## Table of band gap and in-plane Young's modulus, sheets that contain germanium

This table holds band gap and in-plane Young's modulus for 10 sheets that contain germanium, all calculated in VASP at the PBE level.

<table>
<tr><th>crystal</th><th>band gap (eV)</th><th>in-plane Young's modulus (N/m)</th></tr>
<tr><td>GeSiC2</td><td>2.310</td><td>151.4</td></tr>
<tr><td>GeC</td><td>2.100</td><td>141.5</td></tr>
<tr><td>GeBrN</td><td>1.479</td><td>147.6</td></tr>
<tr><td>GeSn2S6</td><td>1.282</td><td>70.9</td></tr>
<tr><td>GaGeTe</td><td>0.735</td><td>90.0</td></tr>
<tr><td>Sc2GeTe2Se2</td><td>0.421</td><td>84.6</td></tr>
<tr><td>TiGeSe2S2</td><td>0.000</td><td>59.0</td></tr>
<tr><td>GeSb2Se4</td><td>0.000</td><td>77.1</td></tr>
<tr><td>GeSn2Te6</td><td>0.000</td><td>19.2</td></tr>
<tr><td>TlGeTe</td><td>0.000</td><td>60.7</td></tr>
</table>

GeSiC2 has the highest in-plane Young's modulus, 151.4 N/m. GeSn2Te6 has the lowest, 19.2 N/m. As a rule, the band gap is larger in crystals whose in-plane Young's modulus is higher. Sc2GeTe2Se2 and GeSn2S6 break the pattern. In-plane Young's modulus: 84.6 N/m for Sc2GeTe2Se2, 70.9 N/m for GeSn2S6. Band gap: 0.421 eV for Sc2GeTe2Se2, 1.282 eV for GeSn2S6, so the band gap of Sc2GeTe2Se2 is smaller. Mean in-plane Young's modulus: 63.6 N/m for the 4 crystals that contain tellurium, 107.9 N/m for the rest.